### Results for crystals that contain cobalt: volume per atom, bulk modulus and Young's modulus

The table that follows gives calculated values of volume per atom, bulk modulus and Young's modulus for 16 crystals that contain cobalt. All calculations were run in MACE with MACE-MPA-0.

| crystal | volume per atom (Å³) | bulk modulus (GPa) | Young's modulus (GPa) |
|---|---|---|---|
| Co3Ag3Sn2 (Pmm2) | 16.2 | 87 | 83 |
| CrAlCoSb (P2_1) | 14.8 | 104 | 98 |
| TiCo2RuSi8 (Pmm2) | 14.2 | 153 | 129 |
| Li4Co3MoP4 (Amm2) | 14.1 | 65 | 92 |
| CoPdSiGe (Pm) | 14.0 | 154 | 162 |
| Fe2Co3Ag3 (Pmmm) | 13.9 | 139 | 144 |
| HfAl8Co4 (I4/mmm) | 13.8 | 140 | 210 |
| Co3RuSi8 (Cmmm) | 13.5 | 173 | 100 |
| CoNiIr2Ru4 (P4/mmm) | 13.4 | 314 | 453 |
| TiAl2Co3 (Pmma) | 12.1 | 184 | 235 |
| Ga2Fe3Co3Ni2 (P4mm) | 11.9 | 176 | 202 |
| Co4Rh (Immm) | 11.8 | 210 | 272 |
| HfCoB (P-62m) | 11.7 | 210 | 306 |
| TiNbVCo9 (P4mm) | 11.6 | 209 | 267 |
| ZnCo3NiCu3 (P-6m2) | 11.6 | 161 | 160 |
| Li2TiCoO4 (P1) | 9.3 | 112 | 151 |

Broadly speaking, bulk modulus and Young's modulus move together: the crystals whose bulk modulus is higher mostly show a higher Young's modulus. Counter to this trend, the bulk modulus of Co3RuSi8 (173 GPa) is higher than that of HfAl8Co4 (140 GPa), and yet the Young's modulus of Co3RuSi8 (100 GPa) is lower than that of HfAl8Co4 (210 GPa). A mean Young's modulus of 272 GPa holds for the 3 crystals that contain nickel, and one of 173 GPa for all other entries.